Table of work function and density of states near the Fermi level for films that contain selenium

For 16 films that contain selenium, the work function and density of states near the Fermi level were calculated with PBE, using CP2K 2026.2, and the results are collected in the table. Structural relaxation was not part of these runs. It had been done before, with PBEsol.

```
crystal          crystal structure    film  work function (eV)  DOS within 0.2 eV of the Fermi level (states/eV per atom)
PdSe(11-20)              NiAs type   3.8 Å                4.66                                                       0.99
Pd4Se(001)                 P-42_1c   5.6 Å                4.75                                                       0.83
NbPSe(100)                    Immm   3.4 Å                4.40                                                       0.83
Ti2GaSeS2(100)                  C2  10.6 Å                3.86                                                       0.71
Pt2Te3Se(010)                   Cm   4.0 Å                4.14                                                       0.67
NiCuSe2S2(110)                P2/m   5.8 Å                5.05                                                       0.60
Pd2TeSe3(100)                 P2_1  19.0 Å                4.60                                                       0.52
TlCu2Se2(100)               I4/mmm   5.7 Å                5.03                                                       0.51
TaInSe2(11-20)               P-6m2   5.1 Å                4.25                                                       0.51
CuSe2(100)                    Pnnm  12.5 Å                4.98                                                       0.46
YSe(001)                 rock salt  17.1 Å                2.79                                                       0.45
Pt2TeSe2S(010)                  Cm   5.7 Å                5.20                                                       0.41
Pt3Se4S2(010)                 C2/m   3.7 Å                4.98                                                       0.37
In3TeSeS(11-20)               P3m1   8.3 Å                4.21                                                       0.35
PdSeS(001)                  P2_1/c  11.6 Å                4.68                                                       0.28
PdSe2(010)                    Pa-3   6.3 Å                4.99                                                       0.27
```

Sorting by density of states near the Fermi level does not put the work function values into any recognisable order. The highest density of states near the Fermi level in this set belongs to PdSe(11-20) (0.99 states/eV per atom) and the lowest to PdSe2(010) (0.27 states/eV per atom).